Density of states near the Fermi level and Fermi velocity, computed for elemental crystals

Listed are 8 elemental crystals. For each, density of states near the Fermi level and Fermi velocity were calculated with MS2, using GPAW. The calculations use structures previously relaxed with r2SCAN.

| crystal | DOS within 0.2 eV of the Fermi level (states/eV per atom) | mean Fermi velocity (×10⁵ m/s) |
|---|---|---|
| Ta (bcc) | 1.33 | 6.0 |
| Zr (fcc) | 1.48 | 4.8 |
| Mo (fcc) | 1.20 | 5.4 |
| Pb (bcc) | 0.59 | 13.4 |
| Ag (hcp) | 0.29 | 13.0 |
| Tl (hcp) | 0.42 | 11.3 |
| Pb (hcp) | 0.56 | 10.4 |
| Mo (bcc) | 0.59 | 8.0 |

Density of states near the Fermi level and Fermi velocity tend to move in opposite directions across the table. Pb (bcc) and Tl do not follow this tendency. The density of states near the Fermi level of Pb (bcc) is higher (0.59 states/eV per atom vs. 0.42 states/eV per atom), yet its Fermi velocity is higher than that of Tl (13.4 ×10⁵ m/s vs. 11.3 ×10⁵ m/s).

Density of states near the Fermi level ranges from 0.29 states/eV per atom for Ag to 1.48 states/eV per atom for Zr. The 3 crystals that have the hcp structure have a mean density of states near the Fermi level of 0.42 states/eV per atom. For the others, the mean is 1.04 states/eV per atom.